**The density, transverse speed of sound and elastic constant C12 of crystals of space group R3 that contain oxygen, as calculated**

Listed below are 12 crystals of space group R3 that contain oxygen with their density, transverse speed of sound and elastic constant C12. All values were calculated with PBEsol in the unnamed plane-wave code.

```
crystal     density (g/cm³)  transverse speed of sound (km/s)  C12 (GPa)
Li7NbO6                3.08                               4.4         62
MgHfAl2O6              6.03                               4.1        163
MgSc2HfO6              5.62                               3.8        145
Li7TaO6                4.22                               3.8         61
LuAl2GaO6              6.60                               3.7        175
MgCdGeSnO6             6.42                               3.7        135
Y3AlO6                 5.19                               3.7        148
Ni3SO6                 5.61                               3.6        151
AlIn3O6                6.72                               3.4        156
MgHf2ZnO6              7.88                               2.8        151
ScAlBi2O6              7.49                               2.7        147
SrZnSn2O6              6.30                               2.6        125
```

The density and the transverse speed of sound broadly run in opposite directions: the crystals with a higher density mostly have a lower transverse speed of sound. An exception is seen with MgHfAl2O6 and Y3AlO6: MgHfAl2O6 has the higher density (6.03 g/cm³ against 5.19 g/cm³), yet its transverse speed of sound (4.1 km/s) is higher than that of Y3AlO6 (3.7 km/s). AlIn3O6 and SrZnSn2O6 also depart from the tendency. Of the two, the higher density belongs to AlIn3O6 (6.72 g/cm³ versus 6.30 g/cm³), whereas the transverse speed of sound of AlIn3O6, 3.4 km/s, is higher than the 2.6 km/s of SrZnSn2O6. The density is highest for MgHf2ZnO6 (7.88 g/cm³) and lowest for Li7NbO6 (3.08 g/cm³). A clear difference in transverse speed of sound (3.7 km/s against 2.6 km/s) is found between MgCdGeSnO6 and SrZnSn2O6, even though their densities (6.42 g/cm³ and 6.30 g/cm³) are close.